# Formation energy, mean nearest-neighbour distance and Fermi velocity of crystals that contain gallium

Below are formation energy, mean nearest-neighbour distance and Fermi velocity of 9 crystals that contain gallium. All values were calculated with LDA in SIESTA 5.4.2.

| crystal | formation energy (eV/atom) | mean nearest-neighbour distance (Å) | mean Fermi velocity (×10⁵ m/s) |
|---|---|---|---|
| GaTe (zinc blende) | 0.053 | 2.8103 | 4.2 |
| GaSe (I4/mmm) | -0.430 | 2.5056 | 4.5 |
| GaSbN2 (R-3m) | 0.077 | 2.2390 | 4.9 |
| GaAs (NiAs type) | -0.029 | 2.6584 | 9.0 |
| GaAgSeS (Amm2) | -0.303 | 2.4519 | 9.1 |
| GaBSbAs (R3m) | 0.057 | 2.2194 | 9.2 |
| Mg2GaPt (F-43m) | -0.509 | 2.7301 | 10.4 |
| GaInPt (half-Heusler) | -0.459 | 2.6550 | 10.8 |
| LiGa2Pt (Heusler) | -0.651 | 2.6199 | 11.0 |

The highest formation energy belongs to GaSbN2 (0.077 eV/atom), the lowest to LiGa2Pt (-0.651 eV/atom). A lower Fermi velocity is mostly found in crystals whose formation energy is higher. GaBSbAs does not fit this trend. Its formation energy is higher than that of GaSe (0.057 eV/atom against -0.430 eV/atom), yet its Fermi velocity is higher (9.2 ×10⁵ m/s against 4.5 ×10⁵ m/s). GaSbN2 and GaTe likewise go against the tendency. The formation energy of GaSbN2 is higher (0.077 eV/atom against 0.053 eV/atom), and still its Fermi velocity is higher (4.9 ×10⁵ m/s against 4.2 ×10⁵ m/s). Mean formation energy: -0.540 eV/atom for the 3 crystals that contain platinum, -0.096 eV/atom for the rest.